Using the unnamed code, we computed the density, Poisson's ratio, elastic constant C12 and Drude plasma energy of 8 crystals of two elements at the PBEsol level. The results are listed in the table.

\begin{tabular}{lrrrrr}
\hline
crystal & structure & density (g/cm³) & Poisson's ratio & C12 (GPa) & Drude plasma energy (eV) \\
\hline
ZrV2 & cubic Laves & 6.7 & 0.457 & 139.1 & 4.197 \\
ScTe & NiAs type & 5.8 & 0.282 & 39.1 & 3.223 \\
Ga2Au & antifluorite & 9.9 & 0.399 & 79.0 & 7.641 \\
MgRu2 & cubic Laves & 8.0 & 0.409 & 171.1 & 4.828 \\
AlIr & CsCl type & 13.6 & 0.323 & 207.4 & 4.354 \\
TiMo2 & CdI2 type & 8.7 & 0.349 & 162.3 & 6.145 \\
LaMg2 & cubic Laves & 3.8 & 0.289 & 25.8 & 3.512 \\
VB2 & P6/mmm & 5.2 & 0.167 & 125.5 & 6.168 \\
\hline
\end{tabular}

For the majority of entries, a crystal whose elastic constant C12 is higher than that of another also has a higher density. For ZrV2 and Ga2Au the trend is reversed: ZrV2 has the higher elastic constant C12 of the two (139.1 GPa against 79.0 GPa), while its density is lower (6.7 g/cm³ against 9.9 g/cm³). With an elastic constant C12 of 207.4 GPa, AlIr stands at the upper end of the range, while LaMg2, at 25.8 GPa, marks the lower end.